### Crystals that contain zinc compared by band gaps

Calculations with GLLB-SC in GPAW supplied the band gaps shown for the 10 crystals that contain zinc in this table. Atomic positions and cells were taken from a prior relaxation with PBEsol. The mean atomic mass in the table is not a calculated result but follows directly from the chemical formula.

| crystal | structure | mean atomic mass (u) | band gap (eV) |
|---|---|---|---|
| ZnCd7Se8 | P3m1 | 93 | 1.5 |
| CdZnS2 | R3m | 60 | 2.7 |
| ZnCdHg10Te12 | P1 | 155 | 0.7 |
| Zn4Te2SeS | Cm | 78 | 1.0 |
| ZnTe | P6_422 | 96 | 0.9 |
| Mg2ZnCdO4 | Pm | 36 | 3.6 |
| CaZnTeSe | R3m | 78 | 2.6 |
| ZnGa2Se4 | I-42m | 74 | 2.0 |
| Zn3SeS2 | Imm2 | 57 | 3.1 |
| MgZnTe2 | R3m | 86 | 2.3 |

Crystals with a higher mean atomic mass tend to have a smaller band gap, though the trend is not strict. Not every pair follows it, however. For CaZnTeSe the mean atomic mass is 78 u and for ZnGa2Se4 it is 74 u, so CaZnTeSe has the higher mean atomic mass, but its band gap of 2.6 eV is larger than the 2.0 eV found for ZnGa2Se4. Separating out the 5 crystals that contain tellurium gives a mean band gap of 1.5 eV for that group and 2.6 eV for the remainder. No crystal here exceeds Mg2ZnCdO4 in band gap, and none falls below ZnCdHg10Te12, whose value of 0.7 eV compares with 3.6 eV for Mg2ZnCdO4.